The table lists bulk modulus, elastic constant C11 and Poisson's ratio for 9 elemental crystals, calculated at the SevenNet-l3i5 level with SevenNet.

```
crystal  structure  bulk modulus (GPa)  C11 (GPa)  Poisson's ratio
C          diamond               451.4      811.5           0.1712
Ir             fcc               354.2      461.6           0.3447
Ru             fcc               318.5      393.6           0.3685
Pt             fcc               247.8      295.2           0.3936
Au             fcc               139.0      154.2           0.4654
As           Pm-3m                82.8      223.7           0.2760
Se           Pm-3m                77.0       99.0           0.4378
Sc             hcp                57.7       94.7           0.2604
Sr             fcc                10.1       14.2           0.2252
```

Crystals with a higher bulk modulus mostly have a higher elastic constant C11 as well. The trend does not hold for Au and As: with a higher bulk modulus (139.0 GPa against 82.8 GPa), Au has a lower elastic constant C11 (154.2 GPa against 223.7 GPa). The bulk modulus ranges from 10.1 GPa for Sr to 451.4 GPa for C.